The table below lists the formation energy, maximum zone-centre phonon frequency without LO shift, mean nearest-neighbour distance and elastic constant C12 of 12 crystals that contain cobalt, which I calculated with PET-OMat-S in UPET.

\begin{tabular}{lrrrr}
\hline
crystal & formation energy (eV/atom) & max. phonon at Γ, no LO shift (cm⁻¹) & mean nearest-neighbour distance (Å) & C12 (GPa) \\
\hline
CoNiPtSi6 (I4mm) & -0.4219 & 391 & 2.3524 & 91 \\
Al3CoCu (P3m1) & -0.3916 & 369 & 2.4337 & 79 \\
CoNi2Cu (P-6m2) & 0.0157 & 292 & 2.4667 & 142 \\
MnFe2Co5Pt2 (P4mm) & -0.0432 & 283 & 2.4712 & 130 \\
Al6Co3Ni2Ag (P-3m1) & -0.4529 & 334 & 2.4731 & 103 \\
ZrCo6Ge5Sn (P-6m2) & -0.2888 & 352 & 2.4752 & 95 \\
Co2Ag (CdI2 type) & 0.2895 & 278 & 2.4868 & 117 \\
TaNbCo4 (R-3m) & -0.1894 & 357 & 2.5102 & 135 \\
CoNiCu2 (I-4m2) & 0.1159 & 271 & 2.5154 & 152 \\
Ti4Co4NiRu (P4/mmm) & -0.3819 & 336 & 2.5396 & 157 \\
Fe2CoPd (I4/mmm) & 0.0313 & 249 & 2.5929 & 111 \\
CoNiPt2 (I-4m2) & -0.0703 & 200 & 2.6445 & 158 \\
\hline
\end{tabular}

I see a tendency for the elastic constant C12 to follow the mean nearest-neighbour distance: where the mean nearest-neighbour distance is larger, the elastic constant C12 is mostly higher too. I find that Fe2CoPd and CoNi2Cu break the tendency. Fe2CoPd has the larger mean nearest-neighbour distance (2.5929 Å to 2.4667 Å), while its elastic constant C12, 111 GPa, is lower than that of CoNi2Cu, 142 GPa. The same happens with ZrCo6Ge5Sn and MnFe2Co5Pt2. Although ZrCo6Ge5Sn has the larger mean nearest-neighbour distance (2.4752 Å versus 2.4712 Å), its elastic constant C12 is lower: 95 GPa against 130 GPa for MnFe2Co5Pt2. I compared CoNi2Cu and Al6Co3Ni2Ag: the mean nearest-neighbour distance is 2.4667 Å for CoNi2Cu and 2.4731 Å for Al6Co3Ni2Ag, nearly equal, while the elastic constant C12 is 142 GPa for CoNi2Cu and 103 GPa for Al6Co3Ni2Ag.